Crystals that contain phosphorus: transverse speed of sound, estimated Vickers hardness and elastic constant C44

The table covers 12 crystals that contain phosphorus. Its columns give the transverse speed of sound, estimated Vickers hardness and elastic constant C44, computed with MACE-MPA-0+D3(BJ) in MACE 0.3.16.

| crystal | structure | transverse speed of sound (km/s) | estimated Vickers hardness (GPa) | C44 (GPa) |
|---|---|---|---|---|
| Al4GaSb4P | R3m | 2.5 | 4 | 23.94 |
| Ga3AsP2 | I-4m2 | 3.0 | 6 | 53.84 |
| In4As3P | P-43m | 2.0 | 3 | 33.21 |
| GaBP2 | P3m1 | 3.5 | 7 | 48.36 |
| Al5As3P2 | R3m | 3.4 | 6 | 33.16 |
| GaP | wurtzite | 3.1 | 6 | 33.54 |
| In4SbAsP2 | P-42m | 2.0 | 3 | 31.18 |
| In4Sb3P | P-43m | 1.8 | 3 | 25.93 |
| GaP | zinc blende | 3.1 | 6 | 50.34 |
| In4As2PN | I-4 | 2.1 | 4 | 36.30 |
| AlP | zinc blende | 4.3 | 7 | 63.22 |
| GaAlP2 | P-4m2 | 3.6 | 6 | 57.46 |

The elastic constant C44 ranges from 23.94 GPa for Al4GaSb4P to 63.22 GPa for AlP. Here estimated Vickers hardness and elastic constant C44 mostly rise together. A higher estimated Vickers hardness usually comes with a higher elastic constant C44.

GaBP2 and GaAlP2 break the pattern. With 7 GPa against 6 GPa, GaBP2 has the higher estimated Vickers hardness. Its elastic constant C44 of 48.36 GPa is lower than the 57.46 GPa of GaAlP2. Another counter-example is Al5As3P2 compared with In4As2PN. The higher estimated Vickers hardness belongs to Al5As3P2, with 6 GPa against 4 GPa. Even so, Al5As3P2 has an elastic constant C44 of 33.16 GPa, which is lower than the 36.30 GPa of In4As2PN. 3 crystals in the table contain antimony. Their mean elastic constant C44 is 27.02 GPa. The rest average 45.49 GPa.